The shear modulus and volume per atom of crystals of three elements

The values in the table were not taken from experiment but calculated with LDA in SIESTA: they gave the shear modulus and volume per atom of 9 crystals of three elements.

| crystal | structure | shear modulus (GPa) | volume per atom (Å³) |
|---|---|---|---|
| HgCdTe2 | P4/mmm | 26 | 26.67 |
| Sn2TeSe | R-3m | 33 | 28.42 |
| KLiSe | P4/nmm | 19 | 22.54 |
| Na6BiSb | P-6m2 | 13 | 28.13 |
| Li2AgGe | Heusler | 28 | 13.92 |
| Nb3RuO8 | Immm | 94 | 11.15 |
| ReW2O9 | Cmmm | 136 | 13.28 |
| NbNiSi | half-Heusler | 83 | 14.50 |
| Tl2BiSb | P4/mmm | 15 | 28.85 |

At one end of the range stood Tl2BiSb, with a volume per atom of 28.85 Å³, the largest volume per atom in the table. At the other end stood Nb3RuO8, with 11.15 Å³. When the crystals were compared by volume per atom and by shear modulus, a larger volume per atom was mostly matched by a lower shear modulus. Comparing Sn2TeSe with KLiSe gave a counterexample. The volume per atom of Sn2TeSe, 28.42 Å³, was larger than that of KLiSe, 22.54 Å³, whereas its shear modulus, 33 GPa, was higher than the 19 GPa found for KLiSe.